# Formation energy and density of states near the Fermi level in crystals that contain tin, calculated values

Each row gives one of 13 crystals that contain tin, with the formation energy and density of states near the Fermi level calculated with PBEsol in VASP.

| crystal | structure | formation energy (eV/atom) | DOS within 0.2 eV of the Fermi level (states/eV per atom) |
|---|---|---|---|
| Co3Au3Sn2 | P-6m2 | 0.174 | 1.11 |
| Mo3Ge5Sn2 | I-4m2 | 0.544 | 0.80 |
| Mo3Sn | P6_3/mmc | 0.137 | 0.63 |
| Hf4Sn3 | P6/mmm | -0.133 | 0.57 |
| AlSn3N | Pm-3m | 0.438 | 0.49 |
| In3Ni3Sn2 | Pm | -0.079 | 0.43 |
| CoAg2Sn2 | P-6m2 | -0.027 | 0.41 |
| NiAgAu2Sn4 | P2/m | -0.182 | 0.37 |
| In4Ag5Sn | Cm | 0.000 | 0.33 |
| Au5Sn | C2 | -0.063 | 0.28 |
| CdSnSbCl | Pmmn | -0.286 | 0.25 |
| SnAsO4 | I-4m2 | -1.331 | 0.15 |
| MgSnO2 | P4/mmm | -1.332 | 0.09 |

At 0.544 eV/atom, the formation energy of Mo3Ge5Sn2 is the highest in the table. That of MgSnO2, at -1.332 eV/atom, is the lowest. As a rule, the density of states near the Fermi level is higher where the formation energy is higher, with some exceptions. In4Ag5Sn runs against this: its formation energy is higher than that of Hf4Sn3 (0.000 eV/atom against -0.133 eV/atom), yet its density of states near the Fermi level is lower (0.33 states/eV per atom against 0.57 states/eV per atom).